This table gives the width of the top valence band, shortest interatomic distance and volume per atom of 6 crystals with the rock-salt structure. The figures were calculated, using PBEsol within the unnamed code. We include the mean atomic mass for comparison, but it is derived from the formula rather than from the calculations.

```json
[
  {"crystal": "MgS", "top valence band width (eV)": 2.43, "shortest distance (Å)": 2.591, "volume per atom (Å³)": 17.39, "mean atomic mass (u)": 28.2},
  {"crystal": "KF", "top valence band width (eV)": 0.37, "shortest distance (Å)": 2.653, "volume per atom (Å³)": 18.68, "mean atomic mass (u)": 29.0},
  {"crystal": "KCl", "top valence band width (eV)": 0.50, "shortest distance (Å)": 3.121, "volume per atom (Å³)": 30.41, "mean atomic mass (u)": 37.3},
  {"crystal": "GaN", "top valence band width (eV)": 4.70, "shortest distance (Å)": 2.110, "volume per atom (Å³)": 9.39, "mean atomic mass (u)": 41.9},
  {"crystal": "KBr", "top valence band width (eV)": 0.57, "shortest distance (Å)": 3.275, "volume per atom (Å³)": 35.11, "mean atomic mass (u)": 59.5},
  {"crystal": "KI", "top valence band width (eV)": 0.64, "shortest distance (Å)": 3.503, "volume per atom (Å³)": 42.98, "mean atomic mass (u)": 83.0}
]
```

Here the shortest interatomic distance follows the volume per atom exactly: ranked by either property, the crystals stand in the same order. For the volume per atom, the extremes are KI (42.98 Å³) and GaN (9.39 Å³), the former being the largest and the latter the smallest.